We calculated the electron affinity, ionisation energy and band gap of 7 films that contain gold using PBE as implemented in CP2K 2026.2, and the results are collected in the following table. Structural relaxation preceded these calculations and was done with PBEsol.

| crystal | crystal structure | film | electron affinity (eV) | ionisation energy (eV) | band gap (eV) |
|---|---|---|---|---|---|
| GaAuTe2(11-20) | R3m | 8.9 Å | 4.3 | 4.8 | 0.511 |
| AlAuS3(010) | Cc | 5.6 Å | 5.1 | 6.2 | 1.139 |
| RbAuO2(100) | Cmcm | 7.1 Å | 2.9 | 3.7 | 0.786 |
| Au2O3(010) | Fdd2 | 9.6 Å | 6.3 | 6.5 | 0.212 |
| AlAuAsBr(010) | Cc | 9.1 Å | 3.6 | 5.3 | 1.735 |
| ScAuSn(110) | half-Heusler | 4.5 Å | 3.8 | 4.1 | 0.339 |
| AuAsTe2(11-20) | P3m1 | 4.7 Å | 4.3 | 4.5 | 0.223 |

The electron affinity and the ionisation energy tend to increase together, so that crystals whose electron affinity is larger mostly show a higher ionisation energy. This trend does not hold for every pair, however. Of AuAsTe2(11-20) and AlAuAsBr(010), AuAsTe2(11-20) has the larger electron affinity (4.3 eV against 3.6 eV), yet its ionisation energy (4.5 eV) is lower than that of AlAuAsBr(010) (5.3 eV). Among the crystals in the table, Au2O3(010) has the highest ionisation energy (6.5 eV), whereas RbAuO2(100) has the lowest (3.7 eV).